## Lattice parameter c and density of states near the Fermi level for crystals of the WC type

Each of the 7 crystals of the WC type below appears with its lattice parameter c and density of states near the Fermi level, computed with PW91 in SIESTA.

| crystal | c (Å) | DOS within 0.2 eV of the Fermi level (states/eV per atom) |
|---|---|---|
| TaP | 3.34 | 0.157 |
| NbP | 3.34 | 0.292 |
| SiC | 2.60 | 0.295 |
| WP | 3.22 | 0.399 |
| MoP | 3.21 | 0.408 |
| WN | 2.91 | 0.519 |
| CoCu | 4.26 | 0.969 |

- At 0.969 states/eV per atom, the density of states near the Fermi level of CoCu is the highest in the table, while TaP has the lowest, 0.157 states/eV per atom.
- No clear connection between density of states near the Fermi level and lattice parameter c appears in these data.
- A mean density of states near the Fermi level of 0.314 states/eV per atom holds for the 4 crystals that contain phosphorus, against 0.594 states/eV per atom for all others.
- Although the density of states near the Fermi level of NbP (0.292 states/eV per atom) is close to that of SiC (0.295 states/eV per atom), their lattice parameter c differs clearly, at 3.34 Å and 2.60 Å.